The table lists maximum zone-centre phonon frequency without LO shift and elastic constant C11 for 8 crystals that contain oxygen. All values were calculated with MACE-MPA-0 in MACE.

\begin{tabular}{lrrr}
\hline
crystal & structure & max. phonon at Γ, no LO shift (cm⁻¹) & C11 (GPa) \\
\hline
SrPd4O8 & R-3m & 494 & 118.7 \\
SrCeO3 & P3m1 & 492 & 144.6 \\
Sr2LaTiO6 & Fm-3m & 717 & 202.6 \\
Ba3HfPb2O9 & P4/mmm & 651 & 221.2 \\
KHf2AlO6 & Fm-3m & 844 & 305.6 \\
CaTiO3 & cubic perovskite & 562 & 332.5 \\
LuYAl2O6 & Fm-3m & 882 & 367.1 \\
Ga2Ge2O7 & Fd-3m & 814 & 391.8 \\
\hline
\end{tabular}

- Compare the two ends. Ga2Ge2O7 shows the highest elastic constant C11, 391.8 GPa. SrPd4O8 shows the lowest elastic constant C11, 118.7 GPa.
- As a rule, a higher maximum zone-centre phonon frequency without LO shift goes with a higher elastic constant C11. Some crystals may not follow it.
- Take Sr2LaTiO6 and CaTiO3. Sr2LaTiO6 has the higher maximum zone-centre phonon frequency without LO shift, 717 cm⁻¹ against 562 cm⁻¹. But its elastic constant C11 is lower, 202.6 GPa against 332.5 GPa.
- Of the crystals listed, 3 contain strontium. On average their elastic constant C11 is 155.3 GPa, against 323.6 GPa for the rest.